Data set: films that contain silicon and their surface energy and mean nearest-neighbour distance

Below are 16 films that contain silicon. Their surface energy and mean nearest-neighbour distance were computed at the SevenNet-l3i5 level with SevenNet 0.13.0.

| crystal | crystal structure | film | surface energy (J/m²) | mean nearest-neighbour distance (Å) |
|---|---|---|---|---|
| Si3N4(0001) | P6_3/m | 5.8 Å | 2.62 | 1.66 |
| MgSiO3(100) | C2/m | 6.2 Å | 0.12 | 1.73 |
| In2Si2O7(110) | C2/m | 15.6 Å | 0.79 | 1.73 |
| SnSiO4(010) | Cmmm | 9.8 Å | 1.22 | 1.86 |
| TaSiC2(11-20) | P6_3mc | 8.1 Å | 1.74 | 1.91 |
| Si2GeC(11-20) | R3m | 8.4 Å | 0.71 | 2.02 |
| FeSi(001) | P2_13 | 6.6 Å | 1.87 | 2.31 |
| CoNiIrSi6(100) | I4mm | 5.8 Å | 1.41 | 2.32 |
| CoNiSiGe(001) | P2_1 | 13.6 Å | 0.77 | 2.34 |
| NiSi2(0001) | CdI2 type | 10.6 Å | 1.13 | 2.40 |
| LaFeSi(100) | P4/nmm | 8.1 Å | 1.03 | 2.43 |
| WSiGe(100) | I4mm | 8.1 Å | 2.32 | 2.54 |
| MgIr2Si(110) | Heusler | 6.3 Å | 1.15 | 2.55 |
| Ti2GaSi(010) | Pmc2_1 | 10.2 Å | 1.90 | 2.56 |
| LaMnSi2(001) | Cmcm | 4.0 Å | 1.36 | 2.57 |
| Zr2Si(101) | I4/mcm | 6.2 Å | 1.73 | 2.74 |

Now we compare the mean nearest-neighbour distance with the surface energy. In this table, no clear relation between them can be seen.